**Band gap, effective electron mass and effective hole mass of crystals that contain sulfur: calculated values**

I ran PBEsol calculations in FLEUR for 19 crystals that contain sulfur, and the table gives their band gap, effective electron mass and effective hole mass. The mean atomic mass is fixed by the formula of each crystal, so it is not an output of the calculations. The PBEsol band gaps given here are likely smaller than measured ones, which is the usual pattern.

```
crystal               band gap (eV)  electron mass (mₑ)  mean atomic mass (u)  hole mass (mₑ)
MgHgS2 (R3m)                    0.7               0.101                    72           0.263
Zn4Te2SeS (Amm2)                0.8               0.106                    78           0.205
AlGaIn2S6 (R3)                  0.9               0.107                    52           0.637
CdS (zinc blende)               1.0               0.113                    72           0.272
MgCdSeS (P3m1)                  1.6               0.161                    62           0.499
BeCdSeS (Pmm2)                  1.5               0.183                    58           0.340
LiCuS (half-Heusler)            0.9               0.191                    34           0.436
MgPbS2 (Pmmn)                   1.0               0.266                    74           0.383
Na8SeS3 (Pm-3m)                 2.3               0.267                    30           0.886
CsNaS (P4/nmm)                  2.5               0.272                    63           1.240
BaTiSO2 (P4/mmm)                0.5               0.350                    50           0.602
LaSF (P4/nmm)                   1.3               0.447                    63           1.110
Sr3SO2 (P-3m1)                  2.1               0.462                    54           0.742
BaCuSF (P4/nmm)                 1.5               0.495                    63           0.880
LiNbS2 (P6_3/mmc)               0.7               0.516                    41           0.581
NaNbS2 (P6_3/mmc)               0.6               0.539                    45           0.638
SO3 (R-3c)                      1.8               0.619                    20           1.746
RbLaS2 (R-3m)                   2.5               0.649                    72           0.754
FeSeS (P2/m)                    0.4               1.823                    56           0.697
```

The effective electron mass is largest for FeSeS (1.823 mₑ) and smallest for MgHgS2 (0.101 mₑ). Crystals with a larger effective hole mass mostly have a larger effective electron mass as well. An exception to this is Na8SeS3. Its effective hole mass (0.886 mₑ) is larger than that of LiNbS2 (0.581 mₑ), yet its effective electron mass (0.267 mₑ) is smaller than the 0.516 mₑ of LiNbS2.